We calculated the minimum direct gap, mean nearest-neighbour distance, density and effective electron mass of 11 crystals that contain nitrogen. The method was PBEsol, and the program was VASP.

<table>
<tr><th>crystal</th><th>structure</th><th>minimum direct gap (eV)</th><th>mean nearest-neighbour distance (Å)</th><th>density (g/cm³)</th><th>electron mass (mₑ)</th></tr>
<tr><td>CaSnNCl</td><td>R3m</td><td>1.85</td><td>2.474</td><td>4.266</td><td>0.93</td></tr>
<tr><td>Sc2GaIn2N5</td><td>Cm</td><td>1.90</td><td>2.203</td><td>6.671</td><td>0.20</td></tr>
<tr><td>Y5Ga2N7</td><td>R3m</td><td>1.19</td><td>2.121</td><td>5.046</td><td>0.18</td></tr>
<tr><td>Sc3Al2GaN6</td><td>Pmm2</td><td>0.84</td><td>2.098</td><td>4.730</td><td>0.35</td></tr>
<tr><td>Hf2N2O</td><td>Cm</td><td>2.04</td><td>2.098</td><td>11.459</td><td>1.18</td></tr>
<tr><td>Sc3GaN4</td><td>P-43m</td><td>1.95</td><td>2.031</td><td>4.002</td><td>0.36</td></tr>
<tr><td>YScAl4N6</td><td>Cm</td><td>2.69</td><td>1.935</td><td>3.773</td><td>0.76</td></tr>
<tr><td>Mg4ZrSi2SnN8</td><td>P1</td><td>2.83</td><td>1.868</td><td>4.021</td><td>0.35</td></tr>
<tr><td>CsN3</td><td>P4/mmm</td><td>3.87</td><td>1.699</td><td>3.297</td><td>0.54</td></tr>
<tr><td>Al2GaB3N6</td><td>Cm</td><td>4.12</td><td>1.667</td><td>4.043</td><td>0.60</td></tr>
<tr><td>SiC2N4</td><td>Pn-3m</td><td>4.23</td><td>1.275</td><td>1.210</td><td>1.22</td></tr>
</table>

Mean nearest-neighbour distance and minimum direct gap tend to move in opposite directions. Where the mean nearest-neighbour distance is larger, the minimum direct gap is usually smaller. Sc2GaIn2N5 and Sc3Al2GaN6 run against this trend. Sc2GaIn2N5 has the larger mean nearest-neighbour distance (2.203 Å against 2.098 Å). Yet its minimum direct gap is larger, at 1.90 eV against 0.84 eV. Of all crystals listed, CaSnNCl has the largest mean nearest-neighbour distance (2.474 Å). SiC2N4 has the smallest mean nearest-neighbour distance (1.275 Å). Calculations of this kind do not show whether all of these crystals can be made. Some of them exist only on paper.